This table brings together 9 crystals that contain tin and reports their elastic constant C44 and elastic constant C11, which we compute with MACE-MPA-0 in MACE 0.3.16. We derive the mean atomic mass from the formula rather than from the calculations.

| crystal | structure | mean atomic mass (u) | C44 (GPa) | C11 (GPa) |
|---|---|---|---|---|
| Ni2AuSn | F-43m | 108.3 | 38.09 | 106.9 |
| Na2SnPbO4 | P-6m2 | 54.5 | 35.31 | 77.7 |
| Si6Ge5Sn | P3m1 | 54.2 | 33.90 | 130.7 |
| Ni2AuSn | Heusler | 108.3 | 64.24 | 167.3 |
| AgSnTeSe | R3m | 108.3 | 15.95 | 73.3 |
| Si5Ge5Sn2 | P3m1 | 61.7 | 28.53 | 114.2 |
| LiAu2Sn2Pb | R3m | 140.9 | 12.77 | 67.0 |
| WSn2 | P6_422 | 140.4 | 37.14 | 152.2 |
| CoCu2Ag3Sn6 | P-3m1 | 101.8 | 27.30 | 80.0 |

The table shows a tendency for the elastic constant C11 to increase along with the elastic constant C44. Compare Ni2AuSn (F-43m) with Si6Ge5Sn: the elastic constant C44 of Ni2AuSn (F-43m), 38.09 GPa, exceeds that of Si6Ge5Sn, 33.90 GPa, yet the elastic constant C11 of Ni2AuSn (F-43m), 106.9 GPa, is lower than the 130.7 GPa of Si6Ge5Sn. The comparison of Na2SnPbO4 with Si5Ge5Sn2 gives a further counterexample. Here Na2SnPbO4 has the higher elastic constant C44 (35.31 GPa against 28.53 GPa), and its elastic constant C11 nonetheless is lower (77.7 GPa against 114.2 GPa). Of all entries, Ni2AuSn (Heusler) shows the highest elastic constant C11 (167.3 GPa), while LiAu2Sn2Pb shows the lowest (67.0 GPa).